## Data on crystals of space group I4/mcm: formation energy, lattice parameter a and density

Each of the 8 crystals of space group I4/mcm below appears with its formation energy, lattice parameter a and density, computed with r2SCAN+rVV10 in the unnamed code.

| crystal | formation energy (eV/atom) | a (Å) | density (g/cm³) |
|---|---|---|---|
| Al5Ir | -0.47 | 6.405 | 5.48 |
| Al5Co | -0.23 | 6.211 | 3.52 |
| Th2Au | -0.46 | 7.440 | 13.31 |
| MgPbS2 | -1.06 | 7.214 | 5.68 |
| Pd2B | -0.10 | 5.374 | 10.65 |
| PbSe2 | -0.42 | 6.444 | 7.56 |
| Al5Ni | -0.24 | 6.156 | 3.48 |
| CoSn2 | 0.05 | 6.285 | 9.22 |

For formation energy, the extremes are CoSn2 with 0.05 eV/atom and MgPbS2 with -1.06 eV/atom. Where the formation energy is higher, the lattice parameter a is in most cases smaller. One case against the tendency: CoSn2, with a higher formation energy than Al5Ni (0.05 eV/atom against -0.24 eV/atom), has a lattice parameter a of 6.285 Å, which is larger than the 6.156 Å of Al5Ni.